**The density of states near the Fermi level and defect formation energy of aluminium vacancies from calculation**

The table below gives the density of states near the Fermi level and defect formation energy for 6 aluminium vacancies, all of them calculated with PBE in VASP 6.6.1.

| crystal | crystal structure | defect | DOS within 0.4 eV of the Fermi level (states/eV per atom) | defect formation energy (eV) |
|---|---|---|---|---|
| AlGaAsN | P3m1 | Al vacancy, cell of 35 atoms | 0.13 | 0.42 |
| Hf2AlW2C3 | P-3m1 | Al vacancy, cell of 47 atoms | 0.36 | 2.53 |
| Al13Os4 | C2/m | Al vacancy (site 2 of 7), cell of 33 atoms | 0.29 | 0.20 |
| Sr5Al9 | R-3m | Al vacancy (11-fold site), cell of 27 atoms | 0.49 | 1.10 |
| Al4Cu3 | C2/m | Al vacancy (next to 7 Al and 5 Cu), cell of 34 atoms | 0.35 | 0.56 |
| AlNi | R-3m | Al vacancy, cell of 31 atoms | 0.56 | 1.06 |

I observe a general tendency for the density of states near the Fermi level to be higher in crystals whose defect formation energy is higher, with some exceptions. This does not hold for the Al vacancy in Hf2AlW2C3 and the Al vacancy in AlNi. Although the Al vacancy in Hf2AlW2C3 has the higher defect formation energy (2.53 eV against 1.06 eV), its density of states near the Fermi level (0.36 states/eV per atom) is lower than that of the Al vacancy in AlNi (0.56 states/eV per atom). At 0.56 states/eV per atom, the density of states near the Fermi level of the Al vacancy in AlNi is the highest in the table. The lowest density of states near the Fermi level, 0.13 states/eV per atom, belongs to the Al vacancy in AlGaAsN. The reported defect energies apply to neutral defects and use the pure elements as the source and sink of atoms.